## Calculated effective electron mass and density for crystals that contain germanium

Using the unnamed code with PBE+D3(BJ), we computed the effective electron mass and density of 8 crystals that contain germanium. The results are listed in the table.

```
crystal            electron mass (mₑ)  density (g/cm³)
HfTi2GeO8 (Pmm2)                 0.56              5.8
LiGeH3O3 (Pna2_1)                1.03              2.7
SiGeS4 (Pbcm)                    0.82              2.6
SiGeS4 (Pccm)                    0.79              2.6
GeSn3S8 (I-42m)                  0.19              3.9
Ga4GeO8 (C2/m)                   0.26              5.5
GeS2 (Ibam)                      0.62              3.0
Ga4GeS8 (C2/m)                   0.15              3.7
```

I found that a higher density usually went together with a smaller effective electron mass. HfTi2GeO8 and Ga4GeS8 went against this. With 5.8 g/cm³, HfTi2GeO8 had a higher density than Ga4GeS8, which had 3.7 g/cm³. Even so, the effective electron mass of HfTi2GeO8, 0.56 mₑ, was larger than that of Ga4GeS8, 0.15 mₑ. Of all the crystals in the table, LiGeH3O3 had the largest effective electron mass (1.03 mₑ), and Ga4GeS8 had the smallest effective electron mass (0.15 mₑ).